Calculated Young's modulus and mean nearest-neighbour distance for crystals that contain calcium

The table lists the Young's modulus and mean nearest-neighbour distance of 7 crystals that contain calcium, calculated with optB88-vdW in CP2K. The column for mean atomic mass comes from the formula, not from the calculations.

| crystal | structure | mean atomic mass (u) | Young's modulus (GPa) | mean nearest-neighbour distance (Å) |
|---|---|---|---|---|
| CaTiO3 | cubic perovskite | 27.2 | 269 | 2.10 |
| CaS | rock salt | 36.1 | 104 | 2.85 |
| CaSnO3 | cubic perovskite | 41.4 | 213 | 2.20 |
| Ca6BiSbN2 | Fm-3m | 59.9 | 116 | 2.65 |
| SrCa2As2 | P-3m1 | 63.5 | 56 | 2.99 |
| Ca3Tl2Cd | P-3m1 | 106.9 | 48 | 3.33 |
| CaCdAu2 | Heusler | 136.6 | 50 | 3.03 |

The Young's modulus and the mean nearest-neighbour distance put the crystals in exactly opposite orders.